For 9 crystals of space group I-4, I calculated the volume per atom and density with SevenNet-l3i5 as implemented in SevenNet. The results are collected in the following table.

```
crystal	volume per atom (Å³)	density (g/cm³)
LaScAlInO6	11.772	5.948
Ca2TiGeN4	14.310	3.723
Hf2NbAlO8	10.753	7.784
AlGaIn2N4	13.424	5.913
HfAg2PbSe4	31.245	6.094
Ga2CuAgSe4	24.206	5.374
NiCu2SnS4	19.425	4.624
YGaIn2N4	15.446	5.971
Zr2NbAlO8	11.054	5.387
```

Within this set, the density and the volume per atom vary without any evident connection. I obtain the density as the mean atomic mass (in u) over the volume per atom (in Å³), times 1.6605 to convert to g/cm³. The density of Ga2CuAgSe4 (5.374 g/cm³) is close to that of Zr2NbAlO8 (5.387 g/cm³), whereas the volume per atom is 24.206 Å³ for Ga2CuAgSe4 and 11.054 Å³ for Zr2NbAlO8.